Calculated distance to the site's neighbours and maximum gap near the Fermi level of point defects in crystals that contain indium

The table below gives the distance to the site's neighbours and maximum gap near the Fermi level of 7 point defects in crystals that contain indium. All values were calculated with r2SCAN in the unnamed plane-wave code.

| crystal | crystal structure | defect | mean distance to neighbours (Å) | max. gap near the Fermi level (eV) |
|---|---|---|---|---|
| InHO2 | Pmn2_1 | F-doped, cell of 32 atoms | 1.73 | 2.280 |
| GaInP2 | P-4m2 | Si-doped, cell of 32 atoms | 2.29 | 1.407 |
| Sc2GaIn2N5 | R3m | S-doped, cell of 40 atoms | 2.45 | 1.270 |
| InSe | – | Sn-doped, sheet, cell of 32 atoms | 2.79 | 1.131 |
| In3AsP2 | Imm2 | 20% Si | 2.57 | 0.663 |
| In3AgP2Se2 | P-4m2 | Tl-doped, cell of 32 atoms | 2.61 | 0.322 |
| InSb | zinc blende | Li-doped, cell of 32 atoms | 2.69 | 0.314 |

There is a tendency for the distance to the site's neighbours to be smaller when the maximum gap near the Fermi level is larger. Compare Sn-doped InSe with Tl-doped In3AgP2Se2. The maximum gap near the Fermi level of Sn-doped InSe is larger (1.131 eV against 0.322 eV), while its distance to the site's neighbours is larger (2.79 Å against 2.61 Å), contrary to the tendency. No crystal in the table exceeds the maximum gap near the Fermi level of F-doped InHO2, which is 2.280 eV, and none falls below that of Li-doped InSb, which is 0.314 eV.